# Data set of band gap, electron affinity and ionisation energy for sheets that contain sulfur

Each row of the table is one of 8 sheets that contain sulfur, and the columns give the band gap, electron affinity and ionisation energy. All values come from calculations with r2SCAN, run in GPAW 26.7.0. Before these calculations, all structures were relaxed with a different method, r2SCAN+D3(BJ).

| crystal | form | band gap (eV) | electron affinity (eV) | ionisation energy (eV) |
|---|---|---|---|---|
| Hf2SnS6 | 2 layers | 1.4 | 5.54 | 6.898 |
| MnS2 | 2 layers | 0.6 | 5.31 | 5.905 |
| ZrHfS4 | 2 layers | 1.5 | 5.25 | 6.730 |
| SnS2 | 4 layers | 1.9 | 5.16 | 7.036 |
| HfS2 | 3 layers | 1.6 | 5.13 | 6.687 |
| GeSnS4 | 3 layers | 1.5 | 4.58 | 6.103 |
| NbSeSBr2 | 2 layers | 1.3 | 4.39 | 5.733 |
| MoS2 | 2 layers | 1.3 | 4.39 | 5.669 |

SnS2 has the largest band gap in this set, 1.9 eV, while MnS2 has the smallest, 0.6 eV. The band gap and the ionisation energy tend to go together in this table: a larger band gap usually comes with a higher ionisation energy. HfS2 and Hf2SnS6 go against this tendency. The band gap of HfS2 (1.6 eV) is larger than that of Hf2SnS6 (1.4 eV), yet its ionisation energy (6.687 eV) is lower than the ionisation energy of Hf2SnS6 (6.898 eV). For the 3 crystals in the table that contain tin, the band gap averages 1.6 eV, while the remaining crystals average 1.3 eV.